# Calculated defect formation energy and density of states near the Fermi level of point defects in crystals that contain arsenic

Below are defect formation energy and density of states near the Fermi level for 9 point defects in crystals that contain arsenic. These are calculated values, obtained with LDA in GPAW 26.7.0.

```
crystal      crystal structure                                                       defect  defect formation energy (eV)  DOS within 0.4 eV of the Fermi level (states/eV per atom)
KFe2As2                 I4/mmm                                 As vacancy, cell of 24 atoms                          3.12                                                       0.83
AlIn2AsP2                P-3m1                           P-on-As antisite, cell of 24 atoms                          0.07                                                       0.41
In2SbAs3                 P-6m2  Sb-on-As antisite (next to 3 In and 3 Sb), cell of 24 atoms                          0.11                                                       0.40
ZrAs2                     Pnma                   As vacancy (8-fold site), cell of 23 atoms                          1.46                                                       0.26
ZnSiAsP                    R3m                                 Zn vacancy, cell of 27 atoms                          2.35                                                       0.19
Ga2BiAs                    R3m                            Ga interstitial, cell of 29 atoms                          1.34                                                       0.15
Ga2InSbAs2                P3m1                                 Sb vacancy, cell of 23 atoms                          2.64                                                       0.12
AlGa3Sb2As2               P3m1                   Sb vacancy (site 2 of 2), cell of 31 atoms                          2.29                                                       0.11
AlInSbAs                  P3m1                          Sb-on-Al antisite, cell of 36 atoms                          1.40                                                       0.10
```

We find no clear trend of the defect formation energy with the density of states near the Fermi level in this set.

Each defect is neutral. Its energy assumes that atoms are exchanged with the pure elements.